The table below lists the maximum atomic spin moment and band gap of 11 sheets that contain bromine, calculated with PBE in VASP.

```
crystal    max. spin moment of an atom (μB)  band gap (eV)
VCr3Br4O4                             2.898            0.0
VAsBr                                 1.007            0.0
V3CrBr4O4                             2.964            0.0
VBrN                                  1.135            0.0
Cu2ReBr6                              2.195            0.5
VIBrO                                 1.068            0.7
CrBr3                                 2.934            1.5
MnBr2                                 4.435            1.6
CrGaBr6                               2.932            1.7
GdYBr6                                6.767            2.3
LaGdBr6                               6.767            2.4
```

Crystals with a larger band gap tend to have a larger maximum atomic spin moment as well, though the trend is not strict. Compare VIBrO with V3CrBr4O4. The former has the larger band gap, 0.7 eV against 0.0 eV, but its maximum atomic spin moment is smaller, 1.068 μB against 2.964 μB.